**Table of volume per atom and density for crystals that contain tin**

Calculations with r2SCAN in VASP were carried out for 13 crystals that contain tin, and the resulting volume per atom and density are collected below. The mean atomic mass is not a result of the calculations but follows from the formula.

```
crystal         structure  volume per atom (Å³)  density (g/cm³)  mean atomic mass (u)
Ti3SnO8              C2/m                10.880              5.0                  32.5
Ca2TiSnO6          P4/mmm                12.269              4.6                  34.3
Ti2SnPbO6            I4mm                13.285              6.5                  51.8
Ni2SnBi             P-3m1                18.058             10.2                 111.3
Si3Ge4Sn3C2          Pmm2                20.043              5.2                  62.9
InCuSn               P3m1                21.205              7.8                  99.0
SiSn                 C222                21.598              5.6                  73.4
AlSn                 P3m1                22.337              5.4                  72.8
SnPb3S4              Pmm2                26.491              6.8                 108.6
HgSnSe               Cmme                27.737              7.9                 132.8
In2Sn        antifluorite                30.809              6.3                 116.1
GeSn2Pb              P3m1                33.602              6.4                 129.3
Cs2SnPbBr6         I4/mmm                40.796              4.4                 107.1
```

For Cs2SnPbBr6, a volume per atom of 40.796 Å³ is obtained, the largest in the table. The smallest, 10.880 Å³, is obtained for Ti3SnO8. On the whole, the mean atomic mass is higher where the volume per atom is larger, although the tendency is not strict. The tendency does not hold for AlSn compared with Ni2SnBi. With volume per atom values of 22.337 Å³ and 18.058 Å³, their mean atomic masses are 72.8 u and 111.3 u, so the mean atomic mass of AlSn is lower. A mean volume per atom of 12.145 Å³ is obtained for the 3 crystals that contain oxygen, compared with 26.268 Å³ for the rest.